This table covers 9 crystals that contain oxygen. It shows mean nearest-neighbour distance and band gap. These were computed with PBEsol, using VASP. These results say nothing about whether each crystal can be made. Some of them exist only on paper.

| crystal | mean nearest-neighbour distance (Å) | band gap (eV) |
|---|---|---|
| CdSnSeO2 (P4/mmm) | 2.3055 | 0.00 |
| BaCaPb2O6 (P4/mmm) | 2.2831 | 0.00 |
| Sr2Cu3Br2O4 (I4/mmm) | 2.2727 | 0.00 |
| AlCuSO (R3m) | 2.1406 | 0.00 |
| Na2RuO3 (C2/m) | 2.1030 | 0.00 |
| NaAg7O4 (R-3m) | 2.0429 | 0.69 |
| W3SnO8 (Immm) | 1.9978 | 0.00 |
| Hf3SiO8 (R-3) | 1.8945 | 3.09 |
| KCrAs2O7 (C2) | 1.8176 | 1.30 |

The largest mean nearest-neighbour distance in the table belongs to CdSnSeO2. The smallest belongs to KCrAs2O7. Crystals with a larger mean nearest-neighbour distance mostly have a smaller band gap. The tendency does not hold for NaAg7O4 and W3SnO8. The mean nearest-neighbour distance is 2.0429 Å for NaAg7O4 and 1.9978 Å for W3SnO8. The band gap is 0.69 eV for NaAg7O4 and 0.00 eV for W3SnO8, so larger for NaAg7O4.